The table below gives the Debye temperature, shear modulus and net spin moment per atom of 8 crystals that contain cobalt. I calculated all values with PBEsol in VASP.

\begin{tabular}{lrrrr}
\hline
crystal & structure & elastic Debye temperature (K) & shear modulus (GPa) & net moment per atom (μB) \\
\hline
CdCo3O4 & Pm-3m & 250 & 18.3 & 1.1 \\
CoRh2 & fluorite & 252 & 33.6 & 1.0 \\
CaCoNiGe2 & I-4m2 & 378 & 52.0 & 0.1 \\
VCo2Sn & Heusler & 393 & 70.1 & 0.7 \\
TiCoSb & half-Heusler & 425 & 81.8 & 0.1 \\
Fe2CoGe & F-43m & 463 & 86.9 & 1.2 \\
TaCoW2 & F-43m & 324 & 96.5 & 0.4 \\
Co3Mo & Cu3Au type & 583 & 157.1 & 0.1 \\
\hline
\end{tabular}

Among these crystals, the shear modulus reaches its maximum of 157.1 GPa for Co3Mo and its minimum of 18.3 GPa for CdCo3O4. Where one crystal has a higher shear modulus than another, its Debye temperature is in most cases higher too. TaCoW2 does not fit this tendency: its shear modulus is higher than that of VCo2Sn (96.5 GPa against 70.1 GPa), yet its Debye temperature is lower (324 K against 393 K).